Table contents: density and mean nearest-neighbour distance of 7 crystals of space group R3m that contain oxygen, from PET-OMAD-S+D3(BJ) calculations performed with UPET 0.3.1.

| crystal | density (g/cm³) | mean nearest-neighbour distance (Å) |
|---|---|---|
| WO2 | 10.6 | 2.0295 |
| Mg2Zn5O7 | 5.0 | 1.9593 |
| MgGaInO4 | 5.6 | 1.9776 |
| ZnCdO2 | 6.4 | 2.0013 |
| AlInO3 | 5.9 | 1.9298 |
| ZrSi3O8 | 2.1 | 1.6384 |
| InGaZnO4 | 6.5 | 1.9736 |

The highest density is found for WO2, the lowest density for ZrSi3O8. In most cases the density is higher where the mean nearest-neighbour distance is larger. For Mg2Zn5O7 and AlInO3 the trend does not hold: Mg2Zn5O7 has the larger mean nearest-neighbour distance (1.9593 Å, 1.9298 Å for AlInO3), and its density of 5.0 g/cm³ is lower than the 5.9 g/cm³ of AlInO3.